# Survey of elastic constant C44, elastic constant C33 and Young's modulus across crystals of two elements

For 9 crystals of two elements, the elastic constant C44, elastic constant C33 and Young's modulus were calculated with PBEsol using the unnamed code, and the results are collected in the table below.

| crystal | C44 (GPa) | C33 (GPa) | Young's modulus (GPa) |
|---|---|---|---|
| Pd3Si2 (P-3m1) | 28.2 | 205.80 | 95 |
| Ti3N2 (R-3m) | 63.1 | 423.32 | 257 |
| Al2Co (CdI2 type) | 56.5 | 290.30 | 161 |
| Th3Al2 (P4/mbm) | 52.9 | 83.64 | 95 |
| GeO2 (P4_12_12) | 43.1 | 40.60 | 49 |
| Ti3Ru2 (I4/mmm) | 91.3 | 340.59 | 264 |
| Ta2Ni3 (P4/nmm) | 101.1 | 389.35 | 233 |
| Ga2O3 (R-3) | 61.8 | 251.81 | 223 |
| Nb2Si (CdI2 type) | 76.9 | 255.31 | 119 |

Of the crystals listed, Ti3Ru2 has the highest Young's modulus, at 264 GPa, and GeO2 the lowest Young's modulus, at 49 GPa. Crystals with a higher elastic constant C33 tend, on the whole, to have a higher Young's modulus as well. An exception is Ti3N2 compared with Ti3Ru2: although the elastic constant C33 of Ti3N2 is higher (423.32 GPa against 340.59 GPa), its Young's modulus is lower (257 GPa against 264 GPa).